Calculated elastic constant C44, elastic constant C11 and elastic constant C33 of crystals that contain nitrogen

Values of elastic constant C44, elastic constant C11 and elastic constant C33 are given for 9 crystals that contain nitrogen. All were obtained from PET-OMat-S calculations performed with UPET.

```
crystal,C44 (GPa),C11 (GPa),C33 (GPa)
VWN2 (P6_3/mmc),269.0,650.9,812
VMo2N3 (P-6),88.3,397.5,583
WN (WC type),87.3,635.0,563
Ti2VC2N (I4mm),159.8,506.2,510
Zr2Hf2VN5 (R-3m),168.2,402.5,392
Zr2Hf2CN3 (R-3m),160.3,422.8,391
MgSiN2 (P3m1),65.2,277.3,316
Si3Pb3N8 (R3),49.8,183.1,301
AlInSbN (R3m),22.6,90.2,132
```

The elastic constant C11 and the elastic constant C33 tend to increase together across the table. Contrary to this tendency, the elastic constant C33 of Ti2VC2N (510 GPa) is lower than that of VMo2N3 (583 GPa), even though the elastic constant C11 of Ti2VC2N (506.2 GPa) is higher than that of VMo2N3 (397.5 GPa). The elastic constant C11 is highest for VWN2, at 650.9 GPa, and lowest for AlInSbN, at 90.2 GPa.